The table lists lattice parameter a and minimum optical phonon frequency for 9 crystals of space group P3m1 that contain nitrogen, calculated at the LDA level with CP2K.

| crystal | a (Å) | min. optical phonon at Γ (cm⁻¹) |
|---|---|---|
| InSbAsN | 4.10 | 69.7 |
| In3P2N | 3.92 | 44.8 |
| Al3SbAsN | 3.76 | 47.8 |
| Ga3SbPN | 3.74 | 45.6 |
| AlGa2As2N | 3.68 | 53.1 |
| Ga3P2N | 3.62 | 70.9 |
| Al3P2N | 3.58 | 92.0 |
| Ga2PN | 3.48 | 88.6 |
| ScAl2N3 | 3.16 | 120.7 |

The minimum optical phonon frequency ranges from 44.8 cm⁻¹ for In3P2N to 120.7 cm⁻¹ for ScAl2N3. The minimum optical phonon frequency tends to run against the lattice parameter a: a larger lattice parameter a usually comes with a lower minimum optical phonon frequency. Compare InSbAsN with Ga3SbPN: the lattice parameter a is 4.10 Å against 3.74 Å, while the minimum optical phonon frequency is 69.7 cm⁻¹ against 45.6 cm⁻¹, so the minimum optical phonon frequency of InSbAsN is higher despite its larger lattice parameter a. Along Al3P2N 92.0 cm⁻¹, Ga3P2N 70.9 cm⁻¹, In3P2N 44.8 cm⁻¹, where only one element changes down its group, the minimum optical phonon frequency falls at each step. The mean minimum optical phonon frequency is 54.4 cm⁻¹ for the 3 crystals that contain antimony and 78.3 cm⁻¹ for all others.

Some of these crystals exist only on paper. Calculations of this kind leave open whether they can be made.